The minimum direct gaps of 9 crystals that contain iodine were calculated with PBEsol. The program was ABINIT. The results are in the table. Structure relaxation was done earlier, with PBE. The mean atomic mass does not come from the calculations. It is found from the formula alone.

| crystal | mean atomic mass (u) | minimum direct gap (eV) |
|---|---|---|
| CsPbI3 (cubic perovskite) | 144.2 | 1.40 |
| LaI3 (P6_3/m) | 129.9 | 2.18 |
| Cs2Au2IBr5 (Fmm2) | 118.6 | 0.62 |
| Li2LuInI6 (Fm-3m) | 106.5 | 2.22 |
| CsRbMg2I6 (P-6m2) | 102.8 | 3.09 |
| Li2ScInI6 (Fm-3m) | 93.5 | 1.70 |
| KI (rock salt) | 83.0 | 3.71 |
| TlIO4 (F-43m) | 65.9 | 2.63 |
| K5ICl4 (P4/mmm) | 46.4 | 3.74 |

Of all the crystals, K5ICl4 has the largest minimum direct gap. It is 3.74 eV. At the other end stands Cs2Au2IBr5, with 0.62 eV. The mean atomic mass and the minimum direct gap mostly move in opposite ways. A crystal with a higher mean atomic mass usually has a smaller minimum direct gap. Compare Li2LuInI6 and Li2ScInI6. The mean atomic mass is higher for Li2LuInI6, 106.5 u against 93.5 u. Still, the minimum direct gap of Li2LuInI6 is larger, 2.22 eV against 1.70 eV. Take the 3 crystals that contain caesium. Their minimum direct gap is 1.70 eV on average. The remaining crystals average 2.70 eV.

Keep in mind that calculations of this kind cannot tell us whether every crystal here can be made. Some are known only on paper.